# Results for films with (100) faces: ionisation energy, band gap and electron affinity

Here I collect 13 films with (100) faces together with their ionisation energy, band gap and electron affinity. All values come from my own HSE06 calculations in VASP 6.6.1. The crystal structures had been relaxed beforehand with a different method, PBE.

\begin{tabular}{lrrrrr}
\hline
crystal & crystal structure & film & ionisation energy (eV) & band gap (eV) & electron affinity (eV) \\
\hline
Mg5Te2S3(100) & I-4m2 & 8.6 Å & 5.99 & 3.0 & 3.024 \\
SnPbSe2(100) & P4/nmm & 8.7 Å & 4.80 & 1.4 & 3.429 \\
Ga2SbP(100) & Pmn2\_1 & 8.3 Å & 5.49 & 1.9 & 3.595 \\
Cu3I2Br(100) & Imm2 & 6.3 Å & 6.00 & 2.2 & 3.771 \\
Pb6SeS5(100) & C2/m & 19.2 Å & 4.72 & 0.8 & 3.876 \\
Al3Sb2P(100) & I-4m2 & 8.5 Å & 5.29 & 1.3 & 3.957 \\
Cd3TeSeS(100) & Imm2 & 8.9 Å & 5.96 & 2.0 & 3.982 \\
TiO2(100) & C2/m & 5.9 Å & 8.93 & 4.9 & 4.033 \\
MgHg2Te2Se(100) & I-4m2 & 6.9 Å & 5.69 & 1.5 & 4.165 \\
CdSO4(100) & Pmn2\_1 & 13.2 Å & 8.91 & 4.6 & 4.271 \\
Al2InAs2P(100) & Imm2 & 6.1 Å & 5.73 & 1.0 & 4.684 \\
GeO2(100) & rutile & 4.5 Å & 9.90 & 4.1 & 5.790 \\
SnO2(100) & Pbcn & 4.8 Å & 9.03 & 2.6 & 6.381 \\
\hline
\end{tabular}

If I compare two crystals from the table, the one with the higher ionisation energy more often than not has the larger band gap. Compare Al2InAs2P(100) and SnPbSe2(100). The ionisation energy is 5.73 eV for Al2InAs2P(100) and 4.80 eV for SnPbSe2(100), the band gap 1.0 eV and 1.4 eV. Here the crystal with the higher ionisation energy has the smaller band gap, contrary to the trend. The 4 crystals that contain oxygen have a mean band gap of 4.0 eV, the others one of 1.7 eV.